### Calculated electron affinity, mean nearest-neighbour distance and ionisation energy of single layers

Each of the 6 single layers in the table was calculated with PBE using GPAW 26.7.0, and the columns give their electron affinity, mean nearest-neighbour distance and ionisation energy.

```
crystal     electron affinity (eV)  mean nearest-neighbour distance (Å)  ionisation energy (eV)
In2TlI3                       2.66                                 3.27                    4.91
In2ICl                        2.82                                 3.01                    4.81
MgCd3I8                       3.98                                 2.99                    6.41
Ga6Te2Se3S                    4.02                                 2.49                    5.64
AlInSe2                       4.12                                 2.58                    5.75
FePTe3                        4.65                                 2.49                    4.71
```

The electron affinity does not follow the ionisation energy in any recognisable way here. The highest ionisation energy in the table belongs to MgCd3I8 (6.41 eV), the lowest to FePTe3 (4.71 eV).